Listed below are 8 point defects in crystals that contain chlorine with their maximum gap near the Fermi level, maximum atomic spin moment, distance to the site's neighbours and change in volume per atom. These are calculated values, obtained with r2SCAN+D3(BJ) in VASP 6.6.1.

```json
[
  {"crystal": "CuBiSCl2", "crystal structure": "Cmcm", "defect": "25% Zr", "max. gap near the Fermi level (eV)": 0.370, "max. spin moment of an atom (μB)": 0.63, "mean distance to neighbours (Å)": 2.68, "change in volume (%)": -2.06},
  {"crystal": "SbI3Cl8", "crystal structure": "P-1", "defect": "16.7% Se", "max. gap near the Fermi level (eV)": 0.480, "max. spin moment of an atom (μB)": 0.21, "mean distance to neighbours (Å)": 2.48, "change in volume (%)": 0.63},
  {"crystal": "ZrCl4", "crystal structure": "P2/c", "defect": "Se-doped, cell of 30 atoms", "max. gap near the Fermi level (eV)": 1.613, "max. spin moment of an atom (μB)": 0.53, "mean distance to neighbours (Å)": 2.52, "change in volume (%)": 1.10},
  {"crystal": "ZrNCl", "crystal structure": "R-3m", "defect": "S-doped, cell of 24 atoms", "max. gap near the Fermi level (eV)": 1.894, "max. spin moment of an atom (μB)": 0.20, "mean distance to neighbours (Å)": 2.85, "change in volume (%)": -0.24},
  {"crystal": "AlClO", "crystal structure": "Pmmn", "defect": "P-doped, cell of 24 atoms", "max. gap near the Fermi level (eV)": 3.246, "max. spin moment of an atom (μB)": 0.32, "mean distance to neighbours (Å)": 2.38, "change in volume (%)": 5.73},
  {"crystal": "ScCl3", "crystal structure": "R-3", "defect": "12.5% Zr", "max. gap near the Fermi level (eV)": 3.602, "max. spin moment of an atom (μB)": 0.58, "mean distance to neighbours (Å)": 2.53, "change in volume (%)": 0.31},
  {"crystal": "MgZnCl4", "crystal structure": "P-4m2", "defect": "Al-doped, cell of 24 atoms", "max. gap near the Fermi level (eV)": 3.763, "max. spin moment of an atom (μB)": 0.27, "mean distance to neighbours (Å)": 2.40, "change in volume (%)": 0.79},
  {"crystal": "BeCl2", "crystal structure": "Ibam", "defect": "25% Se", "max. gap near the Fermi level (eV)": 4.079, "max. spin moment of an atom (μB)": 0.53, "mean distance to neighbours (Å)": 2.21, "change in volume (%)": 2.84}
]
```

Crystals with a larger change in volume per atom tend, on the whole, to have a smaller distance to the site's neighbours. For Se-doped ZrCl4 and SbI3Cl8 with 16.7% Se the tendency is reversed. The change in volume per atom is 1.10 % for Se-doped ZrCl4 and 0.63 % for SbI3Cl8 with 16.7% Se, while the distance to the site's neighbours is 2.52 Å and 2.48 Å, so that the distance to the site's neighbours of Se-doped ZrCl4 is larger despite its larger change in volume per atom. The change in volume per atom is largest for P-doped AlClO and smallest for CuBiSCl2 with 25% Zr, at 5.73 % and -2.06 %.